### Maximum atomic spin moment and density computed for crystals of space group R-3

For 14 crystals of space group R-3 I have put together the maximum atomic spin moment and density below. None of these numbers are measured. They come from r2SCAN calculations run in VASP. Only the mean atomic mass is not a calculated value here. It is taken from the formula of each crystal.

| crystal | mean atomic mass (u) | max. spin moment of an atom (μB) | density (g/cm³) |
|---|---|---|---|
| TiFeBi2O6 | 62 | 3.7 | 8.24 |
| La2FeBiO6 | 64 | 4.1 | 7.32 |
| La2AlRuO6 | 50 | 0.7 | 7.13 |
| CuSnO3 | 46 | 0.7 | 6.79 |
| LaMnO3 | 48 | 4.3 | 6.68 |
| LiLa2FeO6 | 44 | 2.5 | 6.46 |
| BaLa2FeO6 | 57 | 1.9 | 6.29 |
| LaFe2BiO6 | 56 | 4.0 | 6.16 |
| Sr2LaRuO6 | 51 | 2.1 | 5.74 |
| Mn3TeO6 | 39 | 4.5 | 5.33 |
| TiNiO3 | 31 | 1.6 | 5.12 |
| NaY2FeO6 | 35 | 2.6 | 5.03 |
| BaSc2FeO6 | 38 | 1.9 | 4.75 |
| CaSc2FeO6 | 28 | 1.9 | 3.98 |

Of the crystals in the table, TiFeBi2O6 has the highest density (8.24 g/cm³) and CaSc2FeO6 the lowest density (3.98 g/cm³). On the whole, the mean atomic mass goes up with the density: where the density is higher, the mean atomic mass is mostly higher too.

The tendency does not hold for CuSnO3 and LaFe2BiO6. Although CuSnO3 has a higher density (6.79 g/cm³ against 6.16 g/cm³), its mean atomic mass (46 u) is lower than that of LaFe2BiO6 (56 u). Although the atoms of LaFe2BiO6 are heavier than those of CuSnO3, LaFe2BiO6 is less dense. Each atom takes up more room, 15.0 Å³ against 11.3 Å³, and because density is mean atomic mass divided by volume per atom, that difference outweighs the larger mass. Averaged over the 3 crystals that contain bismuth, the density is 7.24 g/cm³. For the remaining crystals the mean is 5.75 g/cm³.